Mean nearest-neighbour distance and density of crystals of two elements from calculation

The mean nearest-neighbour distance and density shown in the table for 14 crystals of two elements are not measured but computed, using vdW-DF-cx as implemented in VASP 6.6.1. Mean atomic mass is included for comparison, but it comes from the formula and not from the calculations.

| crystal | structure | mean nearest-neighbour distance (Å) | density (g/cm³) | mean atomic mass (u) |
|---|---|---|---|---|
| Ta2Pt | I4/mcm | 2.680 | 17.729 | 185.7 |
| In2Pt | I4/mcm | 2.821 | 11.588 | 141.6 |
| In2Rh | I4/mcm | 2.761 | 9.376 | 110.8 |
| AlIr | CsCl type | 2.597 | 13.499 | 109.6 |
| In2Cu | I4/mcm | 2.766 | 8.366 | 97.7 |
| HfN | NiAs type | 2.254 | 13.982 | 96.2 |
| HfN | WC type | 2.283 | 13.615 | 96.2 |
| NaIn3 | Cu3Au type | 3.289 | 6.064 | 91.9 |
| NaAg2 | cubic Laves | 2.946 | 6.483 | 79.6 |
| LaAl2 | cubic Laves | 3.024 | 4.843 | 64.3 |
| Ge3C | P-4m2 | 2.166 | 5.632 | 57.5 |
| RhS2 | rutile | 2.314 | 5.323 | 55.7 |
| Si3Sn | Fmm2 | 2.420 | 3.414 | 50.7 |
| Na2S3 | Cmc2_1 | 2.427 | 2.256 | 28.4 |

Of all the crystals in the table, Ta2Pt has the highest density, at 17.729 g/cm³, whereas Na2S3 has the lowest density, at 2.256 g/cm³. If we order the crystals by mean atomic mass, we see that those with a higher mean atomic mass mostly also have a higher density, though not in every case. Compare In2Rh with HfN (NiAs type): In2Rh has the higher mean atomic mass, 110.8 u against 96.2 u, while its density of 9.376 g/cm³ is lower than the 13.982 g/cm³ of HfN (NiAs type). In2Rh is the less dense of the two even though its atoms are heavier. The reason is that they take up more room, with a volume per atom of 19.6 Å³ against 11.4 Å³ for HfN (NiAs type). Since density is the mean atomic mass divided by the volume per atom, the extra volume more than cancels the extra mass. The same reversal appears when In2Pt is compared with HfN (WC type). The mean atomic mass of In2Pt, 141.6 u, is higher than that of HfN (WC type), 96.2 u, whereas the density of In2Pt is lower, at 11.588 g/cm³ against 13.615 g/cm³. One might expect the heavier atoms of In2Pt to make it the denser crystal, but In2Pt is in fact less dense than HfN (WC type). Each of its atoms occupies more space, 20.3 Å³ compared with 11.7 Å³, and because density is mean atomic mass over volume per atom, this larger volume outweighs the greater mass. Grouping the table in two, the 3 crystals that contain sodium reach a mean density of 4.934 g/cm³, and the other crystals one of 9.761 g/cm³.